# Maximum shift of a host atom and outward shift of the neighbours of point defects in crystals that contain antimony: calculated values

For 12 point defects in crystals that contain antimony, the maximum shift of a host atom and outward shift of the neighbours given here were obtained from calculations with rVV10, performed in the unnamed code.

| crystal | crystal structure | defect | max. shift of a host atom (Å) | mean outward shift of neighbours (Å) |
|---|---|---|---|---|
| MnSb2Se4 | C2/m | Mn vacancy (site 2 of 2), cell of 27 atoms | 0.24 | 0.0 |
| Ge2SnSb6Te9S3 | Cm | Te-on-Sb antisite (site 2 of 4), cell of 42 atoms | 0.26 | 0.1 |
| GeBiSbTe4 | R-3m | Te-on-Ge antisite (site 1 of 2), cell of 42 atoms | 0.30 | 0.1 |
| SbBr3O | C2/m | Br vacancy (site 3 of 3), cell of 29 atoms | 1.42 | -0.5 |
| GeSnSb4Te8 | R-3m | Te-on-Sb antisite (site 2 of 2), cell of 42 atoms | 0.26 | 0.0 |
| SbAsS3 | C2/m | Sb vacancy, cell of 29 atoms | 0.84 | 0.1 |
| ScGe2SbTe5 | P3m1 | Sb-on-Ge antisite (site 2 of 2), cell of 36 atoms | 0.12 | 0.1 |
| Ga2GeSb2Te7 | P3m1 | Te-on-Sb antisite (site 2 of 2), cell of 36 atoms | 0.07 | 0.0 |
| GeBiSb3Se7 | P3m1 | Se-on-Sb antisite (site 3 of 3), cell of 36 atoms | 0.18 | 0.1 |
| GeSb2Te2Se2 | – | Ge vacancy, sheet, cell of 27 atoms | 1.03 | -0.1 |
| GeSb2Se4 | R3m | Se vacancy (site 2 of 4), cell of 27 atoms | 0.14 | -0.1 |
| MnSbS3 | R-3 | S-on-Sb antisite, cell of 30 atoms | 0.19 | -0.2 |

Within this table, the maximum shift of a host atom and the outward shift of the neighbours show no clear relation to each other.